Collected here are the mean nearest-neighbour distance and density of 8 crystals of space group P-6m2 that contain nitrogen, as obtained from rev-vdW-DF2 calculations in VASP. No calculation is needed for the mean atomic mass, which is given by the formula.

| crystal | mean nearest-neighbour distance (Å) | mean atomic mass (u) | density (g/cm³) |
|---|---|---|---|
| CaSiN2 | 2.027 | 24.04 | 2.109 |
| BeSiN2 | 1.688 | 16.28 | 2.823 |
| VCrN2Cl2 | 2.062 | 33.64 | 3.573 |
| ZnGeN2 | 1.904 | 41.51 | 5.271 |
| MgSiN2 | 1.868 | 20.10 | 2.518 |
| K4NCl | 2.982 | 34.31 | 2.098 |
| BaSiN2 | 2.229 | 48.36 | 3.519 |
| SrSiN2 | 2.127 | 35.93 | 2.838 |

At one end of the range lies K4NCl, with a mean nearest-neighbour distance of 2.982 Å. At the other lies BeSiN2, with 1.688 Å. In most cases, a crystal with a larger mean nearest-neighbour distance also has a higher mean atomic mass. VCrN2Cl2 and ZnGeN2 run against this tendency: the mean nearest-neighbour distance of VCrN2Cl2 is larger (2.062 Å against 1.904 Å), yet its mean atomic mass is lower (33.64 u against 41.51 u).